For 12 films that contain indium, ionisation energy and band gap were calculated with r2SCAN+rVV10 using VASP. The results are given below. All structures were first relaxed with r2SCAN and then used as input.

```
crystal         crystal structure    film  ionisation energy (eV)  band gap (eV)
AlInAs2(11-20)                R3m   8.4 Å                     5.5          1.528
KInS2(11-20)                 R-3m   7.8 Å                     5.5          2.920
Sc4InN5(010)                 Immm   9.0 Å                     4.1          1.116
InTlTe2(101)               I4/mcm  10.9 Å                     5.1          1.114
YScInN3(010)                 Imm2   7.0 Å                     4.0          1.584
In2AsP(11-20)                P3m1   4.2 Å                     5.7          2.163
In3As2P(100)                I-4m2   8.5 Å                     5.2          1.231
AlInAsP(100)               Pmn2_1   4.1 Å                     5.8          2.190
GaInS3(100)                  C2/m   8.0 Å                     7.1          1.949
InBP2(11-20)                  R3m   3.6 Å                     5.5          1.415
In2SbP(11-20)                P3m1   8.9 Å                     5.2          1.319
In2O3(0001)                  R-3c   9.8 Å                     6.6          1.891
```

Crystals with a larger band gap tend to have a higher ionisation energy as well. Compared with In2O3(0001), KInS2(11-20) has a larger band gap (2.920 eV against 1.891 eV) but a lower ionisation energy (5.5 eV against 6.6 eV), contrary to the tendency. Likewise, YScInN3(010) has a larger band gap than In3As2P(100) (1.584 eV against 1.231 eV) and yet an ionisation energy that is lower (4.0 eV against 5.2 eV). GaInS3(100) has the highest ionisation energy, at 7.1 eV. YScInN3(010) has the lowest, at 4.0 eV.